**Calculated minimum direct gap, electron affinity and ionisation energy of sheets that contain tin**

We begin with a table of 10 sheets that contain tin. It shows the minimum direct gap, electron affinity and ionisation energy of each crystal, calculated in GPAW with HSE06@PBE. It should be mentioned that the crystal structures were taken from an earlier relaxation with r2SCAN+D3(BJ).

```
crystal           form  minimum direct gap (eV)  electron affinity (eV)  ionisation energy (eV)
SnH4N2F2  single layer                    5.019                   1.871                    6.87
SnO           3 layers                    2.856                   3.053                    5.58
GeSnS4    single layer                    2.648                   4.083                    6.49
SnS2          2 layers                    2.630                   4.934                    7.32
PtSnS4    single layer                    2.576                   4.642                    6.70
Hf2SnS6       2 layers                    2.454                   5.275                    7.13
HfSn2S6       2 layers                    2.347                   5.317                    7.20
ZrSn2S6       2 layers                    2.296                   5.322                    7.21
HfSn3S8       2 layers                    1.905                   5.550                    7.36
SnSe2         4 layers                    1.595                   5.110                    6.41
```

Of the crystals in the table, SnH4N2F2 has the largest minimum direct gap, 5.019 eV, and SnSe2 has the smallest, 1.595 eV. There is a general tendency for the minimum direct gap to be smaller where the electron affinity is larger. The trend does not hold for HfSn2S6 and SnSe2. Although the electron affinity of HfSn2S6 is larger (5.317 eV compared with 5.110 eV), its minimum direct gap of 2.347 eV is larger than the 1.595 eV of SnSe2.